Minimum direct gaps of crystals that contain sodium

The table below gives minimum direct gaps for 9 crystals that contain sodium, calculated with mBJ using VASP. The atomic positions and cell shapes were taken from a prior relaxation with r2SCAN. No calculation went into the mean atomic mass. It is derived from the formula of each crystal.

| crystal | structure | mean atomic mass (u) | minimum direct gap (eV) |
|---|---|---|---|
| Na4HgP2 | R-3m | 50.64 | 2.34 |
| NaMgAlSe3 | C2/c | 51.87 | 2.37 |
| NaLaSn2O6 | Fm-3m | 49.53 | 2.97 |
| NaScSe2O6 | Pnma | 32.19 | 5.04 |
| NaCuO | I4/mmm | 34.18 | 1.94 |
| Na2BeSnS4 | I-4 | 37.74 | 3.60 |
| NaCoO2 | R-3m | 28.48 | 4.13 |
| NaLaTi2O6 | P4/mmm | 35.36 | 3.28 |
| NaN3 | C2/m | 16.25 | 5.72 |

NaN3 has the largest minimum direct gap in the table, at 5.72 eV. The smallest minimum direct gap belongs to NaCuO, at 1.94 eV. As a rule, the mean atomic mass is lower where the minimum direct gap is larger. This is a tendency, not a strict law. NaLaSn2O6 and NaCuO go against this tendency. NaLaSn2O6 has the larger minimum direct gap of the two (2.97 eV against 1.94 eV), yet its mean atomic mass (49.53 u) is higher than that of NaCuO (34.18 u).